**Computed lattice parameter b, lattice parameter a and formation energy of selected crystals of space group P-1 that contain molybdenum**

This table collects calculated lattice parameter b, lattice parameter a and formation energy for 7 crystals of space group P-1 that contain molybdenum. All values come from r2SCAN calculations carried out in VASP 6.6.1.

| crystal | b (Å) | a (Å) | formation energy (eV/atom) |
|---|---|---|---|
| TaW12Mo | 5.271 | 5.269 | -0.04 |
| TiTa8NbMo2 | 5.437 | 5.429 | -0.05 |
| TiWMoSnS8 | 6.768 | 6.658 | -0.78 |
| Li3InMo2As2O14 | 5.494 | 5.289 | -1.97 |
| Li3GaMo2As2O14 | 5.450 | 5.201 | -2.00 |
| Li3AlMo2As2O14 | 5.424 | 5.178 | -2.15 |
| Li4V2WMoO8 | 5.531 | 5.432 | -2.20 |

No crystal in the table exceeds the lattice parameter a of TiWMoSnS8, which is 6.658 Å, and none falls below that of Li3AlMo2As2O14, which is 5.178 Å. Crystals with a larger lattice parameter a tend to have a larger lattice parameter b as well, although the relation is not strict. The tendency does not hold for TaW12Mo and Li3GaMo2As2O14. With a lattice parameter a of 5.269 Å, TaW12Mo exceeds Li3GaMo2As2O14 (5.201 Å), while its lattice parameter b of 5.271 Å is smaller than the 5.450 Å of Li3GaMo2As2O14. Such calculations leave open whether each of these crystals can be made, and some of them exist only on paper.